## Crystals that contain oxygen: maximum atomic spin moment and band gap

Below are maximum atomic spin moment and band gap of 9 crystals that contain oxygen. The values come from PBEsol calculations run in GPAW 26.7.0. Geometry came from a prior r2SCAN relaxation. The mean atomic mass column comes from the chemical formula, not from the calculations.

```
crystal             max. spin moment of an atom (μB)  band gap (eV)  mean atomic mass (u)
Ca2LaRuO6 (R-3)                                 1.98          0.346                 41.61
TiTaNbVO8 (Pm)                                  1.86          0.000                 41.72
Cu4O3 (I4_1/amd)                                0.23          0.000                 43.17
FeSbO4 (Cmmm)                                   3.85          0.262                 40.27
LiVPO5 (Aem2)                                   0.96          0.482                 21.11
FeBO3 (R-3c)                                    3.76          0.622                 22.93
Ba2NbFeO6 (P4/mmm)                              3.39          0.000                 51.94
Be3CoO4 (I-42m)                                 2.38          0.679                 18.75
Fe2O3 (R-3c)                                    3.05          0.000                 31.94
```

With mean atomic mass of 41.61 u and 41.72 u, Ca2LaRuO6 and TiTaNbVO8 are near twins in that respect. In band gap they differ: 0.346 eV and 0.000 eV. As a rule, the band gap is smaller in crystals whose mean atomic mass is higher. Ca2LaRuO6 and Fe2O3 break the pattern. Mean atomic mass: 41.61 u for Ca2LaRuO6, 31.94 u for Fe2O3. Band gap: 0.346 eV for Ca2LaRuO6, 0.000 eV for Fe2O3, so the band gap of Ca2LaRuO6 is larger.